This table holds degree of spin polarisation near the Fermi level and mean nearest-neighbour distance for 9 crystals of the Cu3Au type that contain cobalt, all calculated in Quantum ESPRESSO 7.5 at the PBEsol level.

| crystal | degree of spin polarisation (%) | mean nearest-neighbour distance (Å) |
|---|---|---|
| Co3Au | 74.5 | 2.5789 |
| CoCu3 | 71.8 | 2.5028 |
| Co3Mo | 2.8 | 2.5015 |
| Co3Pd | 73.7 | 2.5414 |
| CoNi3 | 79.5 | 2.4491 |
| AlCo3 | 85.0 | 2.4960 |
| FeCo3 | 66.4 | 2.4668 |
| CoPt3 | 41.2 | 2.7061 |
| CoAu3 | 80.7 | 2.8017 |

- At the top of the mean nearest-neighbour distance range is CoAu3 with 2.8017 Å. At the bottom is CoNi3 with 2.4491 Å.
- Mean nearest-neighbour distance and degree of spin polarisation near the Fermi level show no clear relation in this table.
- With mean nearest-neighbour distance of 2.5015 Å and 2.4960 Å, Co3Mo and AlCo3 are near twins in that respect. In degree of spin polarisation near the Fermi level they differ: 2.8 % and 85.0 %.